### Table of degree of spin polarisation near the Fermi level, density of states near the Fermi level and maximum atomic spin moment for crystals of space group Imm2

The following data cover 6 crystals of space group Imm2. Their degree of spin polarisation near the Fermi level, density of states near the Fermi level and maximum atomic spin moment were calculated with LDA, using FLEUR. Each structure had first been relaxed with PBE.

| crystal | degree of spin polarisation (%) | DOS within 0.2 eV of the Fermi level (states/eV per atom) | max. spin moment of an atom (μB) |
|---|---|---|---|
| CeZnCu | 45 | 2.10 | 0.394 |
| YZrFe2Co2 | 28 | 1.14 | 1.754 |
| YHfFe2Co2 | 28 | 1.09 | 1.778 |
| MnCrSe2 | 8 | 0.67 | 3.753 |
| GdZnCu | 6 | 0.90 | 6.937 |
| MnCrTe2 | 4 | 0.71 | 3.691 |

The maximum atomic spin moments and densities of states near the Fermi level broadly run in opposite directions: crystals with a larger maximum atomic spin moment mostly show a lower density of states near the Fermi level. Compare GdZnCu with MnCrSe2: the maximum atomic spin moment is 6.937 μB for GdZnCu and 3.753 μB for MnCrSe2, so larger for GdZnCu, whereas the density of states near the Fermi level of GdZnCu, 0.90 states/eV per atom, is higher than that of MnCrSe2, 0.67 states/eV per atom. The values of maximum atomic spin moment span the interval between CeZnCu, with 0.394 μB, and GdZnCu, with 6.937 μB.